# Crystals of two elements: effective hole mass, mean nearest-neighbour distance and minimum direct gap

Below are 6 crystals of two elements. Their effective hole mass, mean nearest-neighbour distance and minimum direct gap were calculated with rVV10. The program was Quantum ESPRESSO 7.5. The column with the mean atomic mass needs no calculation. The formula determines it.

```json
[
  {"crystal": "WS2 (P6_3/mmc)", "hole mass (mₑ)": 0.67, "mean atomic mass (u)": 82.65, "mean nearest-neighbour distance (Å)": 2.440, "minimum direct gap (eV)": 1.69},
  {"crystal": "SiSe2 (CdI2 type)", "hole mass (mₑ)": 0.37, "mean atomic mass (u)": 62.01, "mean nearest-neighbour distance (Å)": 2.514, "minimum direct gap (eV)": 1.02},
  {"crystal": "AlAs (zinc blende)", "hole mass (mₑ)": 0.21, "mean atomic mass (u)": 50.95, "mean nearest-neighbour distance (Å)": 2.495, "minimum direct gap (eV)": 1.54},
  {"crystal": "AlAs (wurtzite)", "hole mass (mₑ)": 0.25, "mean atomic mass (u)": 50.95, "mean nearest-neighbour distance (Å)": 2.492, "minimum direct gap (eV)": 1.53},
  {"crystal": "AlN (rock salt)", "hole mass (mₑ)": 0.58, "mean atomic mass (u)": 20.49, "mean nearest-neighbour distance (Å)": 2.051, "minimum direct gap (eV)": 5.17},
  {"crystal": "BN (R3m)", "hole mass (mₑ)": 0.94, "mean atomic mass (u)": 12.41, "mean nearest-neighbour distance (Å)": 1.456, "minimum direct gap (eV)": 4.70}
]
```

The largest mean nearest-neighbour distance in the table belongs to SiSe2, at 2.514 Å. The smallest belongs to BN, at 1.456 Å. Compare the mean nearest-neighbour distance with the minimum direct gap. Where the mean nearest-neighbour distance is larger, the minimum direct gap tends to be smaller. Compare AlAs (zinc blende) with AlAs (wurtzite). AlAs (zinc blende) has a mean nearest-neighbour distance of 2.495 Å, AlAs (wurtzite) one of 2.492 Å. Still, AlAs (zinc blende) has a larger minimum direct gap, with 1.54 eV against 1.53 eV.